**Calculated minimum direct gaps of crystals of two elements**

For 9 crystals of two elements we collect here the minimum direct gaps, obtained from calculations with PBE in ABINIT. The geometries used here come from an earlier relaxation with PBEsol. The mean atomic mass is not a result of the calculations. It follows directly from the chemical formula.

| crystal | structure | mean atomic mass (u) | minimum direct gap (eV) |
|---|---|---|---|
| BaI2 | Pnma | 130.4 | 3.24 |
| K3Bi | Fm-3m | 81.6 | 0.30 |
| Y2O3 | Ia-3 | 45.2 | 4.29 |
| ZrO2 | fluorite | 41.1 | 3.86 |
| K3P | Fm-3m | 37.1 | 1.08 |
| CaO | rock salt | 28.0 | 4.00 |
| TiO2 | fluorite | 26.6 | 1.91 |
| LiC | Immm | 9.5 | 3.48 |
| LiH | rock salt | 4.0 | 2.97 |

Knowing the minimum direct gap of a crystal here tells us little about its mean atomic mass, since the two do not appear to be related in any clear way. Of the crystals in the table, Y2O3 has the largest minimum direct gap, at 4.29 eV, and K3Bi the smallest, at 0.30 eV.